### Calculated band gaps of crystals of four elements

We calculated the band gaps of 10 crystals of four elements with PBEsol+U, using SIESTA. The values are collected below. All calculations start from structures relaxed with PBEsol. Only the mean atomic mass is not a calculated value. It is derived from the formula. Some of these crystals exist only on paper, and calculations of this kind cannot tell whether they can be made.

```
crystal,band gap (eV),mean atomic mass (u)
BaTi2PbO6 (P4/mmm),2.155,53.63
HfTiPb2O6 (R3m),2.807,73.68
ZrHfTi2O8 (P422),3.468,41.12
Y2InCu3O6 (C2/m),1.969,48.27
Sr2HfTiO6 (I4/m),3.014,49.76
Ba2HfTiO6 (P4/mmm),2.106,59.70
Na2VNO6 (R32),2.050,20.69
BaSrHf2O6 (P4/mmm),3.547,67.79
Hf2TiSiO8 (I-4m2),3.974,46.74
Sr2HfSnO6 (I4/m),4.060,56.84
```

The band gap is largest for Sr2HfSnO6 and smallest for Y2InCu3O6, with values of 4.060 eV and 1.969 eV. The band gap and the mean atomic mass show no clear relation in this table. Averaged over the 7 crystals that contain hafnium, the band gap is 3.282 eV. For the rest it is 2.058 eV.